**The elastic constant C12 and maximum zone-centre phonon frequency without LO shift of crystals that contain hafnium from calculation**

Below are the elastic constant C12 and maximum zone-centre phonon frequency without LO shift of 17 crystals that contain hafnium. They were calculated, not measured. The method was r2SCAN, and the program was the unnamed code.

| crystal | C12 (GPa) | max. phonon at Γ, no LO shift (cm⁻¹) |
|---|---|---|
| KLaHf2Se6 (P4/mmm) | 30.29 | 268.48 |
| HfTiPb2O6 (P4mm) | 82.19 | 777.67 |
| Hf2Ni3S2 (R-3m) | 92.35 | 349.77 |
| Ba3ZrHf2O9 (P-3m1) | 95.33 | 790.88 |
| HfSiC2 (P6_3mc) | 95.82 | 856.83 |
| Hf2CO (P-3m1) | 114.19 | 633.01 |
| HfTiAsC (P4/mmm) | 119.36 | 474.07 |
| ZrHf2C2N (P-3m1) | 122.55 | 645.90 |
| ZrHfC2 (P4/mmm) | 126.95 | 566.70 |
| Hf2TiC2N (P-3m1) | 126.96 | 674.34 |
| HfTaNb2C4 (P4/mmm) | 128.48 | 642.38 |
| HfTiGe2 (P4/mmm) | 129.47 | 255.27 |
| ZrHfTi2N4 (I-4m2) | 130.43 | 567.71 |
| Hf2TiCN2 (P-3m1) | 137.78 | 638.92 |
| ZrHf3N4 (P-6m2) | 151.16 | 644.85 |
| Zr4HfO10 (I4/m) | 162.65 | 667.81 |
| ZrHfNb2N4 (P-6m2) | 182.22 | 643.01 |

The highest maximum zone-centre phonon frequency without LO shift in the table belongs to HfSiC2, with 856.83 cm⁻¹. The lowest belongs to HfTiGe2, with 255.27 cm⁻¹. No clear tendency links the maximum zone-centre phonon frequency without LO shift to the elastic constant C12 here. Compare Hf2CO with ZrHfNb2N4. Their maximum zone-centre phonon frequencies without LO shift nearly match, 633.01 cm⁻¹ against 643.01 cm⁻¹. Their elastic constants C12, 114.19 GPa and 182.22 GPa, are clearly apart.